## Ionisation energy, electron affinity and minimum direct gap calculated for films that contain tellurium

For this part of the report, 10 films that contain tellurium were calculated with PBE+D3(BJ) in SIESTA 5.4.2, and their ionisation energy, electron affinity and minimum direct gap are given in the table. Before these calculations, all structures had been relaxed with PBE.

| crystal | crystal structure | film | ionisation energy (eV) | electron affinity (eV) | minimum direct gap (eV) |
|---|---|---|---|---|---|
| B2Te5(100) | I4/m | 12.0 Å | 4.97 | 4.42 | 0.655 |
| LiInTe2(11-20) | P3m1 | 9.2 Å | 5.37 | 4.26 | 1.115 |
| MgHgTeSe(11-20) | R3m | 13.5 Å | 5.15 | 3.94 | 1.208 |
| Sb4Te5Se(010) | Cm | 4.2 Å | 4.85 | 3.35 | 1.536 |
| Ga2TeS2(100) | I4_1md | 14.5 Å | 5.21 | 3.42 | 1.815 |
| BeCdTeSe(11-20) | P3m1 | 10.4 Å | 5.55 | 3.72 | 1.827 |
| ZnCdTe2(11-20) | P3m1 | 9.0 Å | 5.34 | 3.39 | 1.949 |
| ZnCd2Te3(100) | I-4m2 | 4.6 Å | 5.35 | 3.13 | 2.226 |
| Mg2ZnTe2S(11-20) | P3m1 | 6.5 Å | 5.56 | 3.37 | 2.245 |
| Zn4CdTeS4(11-20) | R3m | 4.0 Å | 5.99 | 3.09 | 2.907 |

Of all the crystals in the table, B2Te5(100) had the largest electron affinity (4.42 eV), and Zn4CdTeS4(11-20) had the smallest electron affinity (3.09 eV). Crystals with a larger minimum direct gap tended to have a smaller electron affinity. This did not hold for BeCdTeSe(11-20) and Sb4Te5Se(010). The minimum direct gap of BeCdTeSe(11-20) was larger, 1.827 eV against 1.536 eV, yet its electron affinity was larger, 3.72 eV against 3.35 eV. The mean electron affinity was 3.25 eV for the 4 crystals that contain zinc and 3.85 eV for the remaining ones.